This table gives calculated band gap and electron affinity for 9 films that contain mercury. The method is PBE, and the program is the unnamed code.

\begin{tabular}{lrrrr}
\hline
crystal & crystal structure & film & band gap (eV) & electron affinity (eV) \\
\hline
HgCdSe2(110) & Pmn2\_1 & 11.4 Å & 0.672 & 4.81 \\
HgTe(10-10) & P3\_221 & 9.6 Å & 0.733 & 4.10 \\
Hg3TeS2(11-20) & P3m1 & 8.8 Å & 0.740 & 4.60 \\
HgSnCO(11-20) & R3m & 3.6 Å & 0.742 & 4.50 \\
ZnHg4S5(11-20) & R3m & 8.3 Å & 0.936 & 4.79 \\
ZnHg2TeS2(100) & Imm2 & 8.6 Å & 1.147 & 4.41 \\
MgHgTeSe(11-20) & R3m & 9.0 Å & 1.410 & 4.09 \\
Cd2Hg2SeS3(11-20) & P3m1 & 4.3 Å & 1.768 & 4.05 \\
Sr3Hg2PbCl12(11-20) & – & 8 Å, Hg at the surface & 2.318 & 4.10 \\
\hline
\end{tabular}

HgCdSe2(110) has the largest electron affinity in the table, 4.81 eV, and Cd2Hg2SeS3(11-20) has the smallest, at 4.05 eV. Crystals with a larger electron affinity mostly have a smaller band gap. Compare ZnHg4S5(11-20) with HgTe(10-10): a larger electron affinity for ZnHg4S5(11-20) (4.79 eV against 4.10 eV) comes with a larger band gap (0.936 eV against 0.733 eV). The electron affinity hardly separates MgHgTeSe(11-20) from Sr3Hg2PbCl12(11-20) (4.09 eV against 4.10 eV). Their band gaps, 1.410 eV and 2.318 eV, differ clearly.